**Calculated density of states near the Fermi level and mean nearest-neighbour distance of elemental crystals**

The table lists the density of states near the Fermi level and mean nearest-neighbour distance of 17 elemental crystals, calculated with PBEsol in Quantum ESPRESSO.

```
crystal,structure,DOS within 0.2 eV of the Fermi level (states/eV per atom),mean nearest-neighbour distance (Å)
Ca,I4/mmm,1.42,3.7473
Sb,fcc,0.69,3.3362
In,fcc,0.45,3.3003
In,bcc,0.46,3.2239
Bi,C2/m,0.55,3.1806
In,I-43d,0.50,3.1581
Hg,I4/mmm,0.24,3.1548
Bi,R-3m,0.11,3.0814
Pb,diamond,0.28,2.9874
Nb,fcc,1.49,2.9457
Ta,P6/mmm,1.06,2.6974
Zn,R-3m,0.31,2.6714
Rh,R-3m,1.50,2.6679
Ir,Fd-3m,1.72,2.6665
S,Pm-3m,0.45,2.5389
Co,P6_3/mmc,0.87,2.4432
Co,Cmcm,1.03,2.3691
```

No trend linking density of states near the Fermi level to mean nearest-neighbour distance is evident in the data. Of the crystals listed, Ca has the largest mean nearest-neighbour distance (3.7473 Å) and Co (Cmcm) the smallest (2.3691 Å).